The table lists the distance to the site's neighbours and change in volume per atom of 12 sulfur-doped crystals, calculated with r2SCAN in GPAW.

| crystal | crystal structure | defect | mean distance to neighbours (Å) | change in volume (%) |
|---|---|---|---|---|
| InCl | Cmcm | S-doped, cell of 24 atoms | 2.81 | −5.07 |
| Li3P | P6_3/mmc | S-doped, cell of 24 atoms | 2.69 | −0.78 |
| GaInSb2 | P3m1 | S-doped, cell of 36 atoms | 2.61 | −0.94 |
| Ge | diamond | S-doped, cell of 54 atoms | 2.53 | 0.76 |
| Ga3SbAs2 | P3m1 | S-doped, cell of 36 atoms | 2.49 | −0.94 |
| Al2GaAs3 | P3m1 | S-doped, cell of 24 atoms | 2.47 | −0.33 |
| Al3As2P | I-4m2 | S-doped, cell of 30 atoms | 2.45 | −0.54 |
| Sb3AsSe3 | R3m | S-doped, cell of 28 atoms | 2.33 | −1.30 |
| SiC | P6_3mc | S-doped, cell of 32 atoms | 2.28 | 3.58 |
| Si3N4 | I-43d | S-doped, cell of 28 atoms | 2.12 | 4.68 |
| B3PN2 | P3m1 | S-doped, cell of 24 atoms | 1.92 | 6.01 |
| ZrBN2Cl | I-4m2 | S-doped, cell of 25 atoms | 1.71 | 6.03 |

Crystals with a larger change in volume per atom mostly have a smaller distance to the site's neighbours. S-doped Ge and S-doped Sb3AsSe3 run counter to this tendency. The change in volume per atom of S-doped Ge (0.76 %) exceeds that of S-doped Sb3AsSe3 (−1.30 %), whereas the distance to the site's neighbours of S-doped Ge (2.53 Å) is larger than that of S-doped Sb3AsSe3 (2.33 Å). The 3 crystals that contain nitrogen have a mean distance to the site's neighbours of 1.92 Å, the others a mean of 2.52 Å. S-doped InCl has the largest distance to the site's neighbours in the table, 2.81 Å, and S-doped ZrBN2Cl has the smallest distance to the site's neighbours, 1.71 Å.